For 8 point defects in crystals that contain aluminium, the distance to the site's neighbours and change in volume per atom were calculated with MACE-MPA-0, using MACE. The values are collected below.

| crystal | crystal structure | defect | mean distance to neighbours (Å) | change in volume (%) |
|---|---|---|---|---|
| GaAlN2 | Pmn2_1 | P-doped, cell of 32 atoms | 2.232 | 4.718 |
| Al | fcc | 3.7% Cd | 2.906 | 1.542 |
| InAlSb2 | R3m | 25% Sn, +0.75% biaxial strain in the (0001) plane | 2.874 | 1.384 |
| Al3Cu2 | R-3m | 7.14% Au | 2.776 | 1.205 |
| ScAl2GaN4 | P-42m | Ge-doped, cell of 32 atoms | 1.917 | −0.014 |
| Ta2Al5Ag | P4/mmm | Ga-doped, cell of 32 atoms | 2.847 | −0.021 |
| Al4CuPt | I422 | Fe-doped, cell of 24 atoms | 2.935 | −0.808 |
| AlGa2P3 | C222 | Si-doped, cell of 24 atoms | 2.301 | −1.116 |

The distances to the site's neighbours do not follow the changes in volume per atom in any clear way in these data. Split by whether they contain gallium, the crystals give mean distances to the site's neighbours of 2.150 Å (the 3 that do) and 2.868 Å (the rest).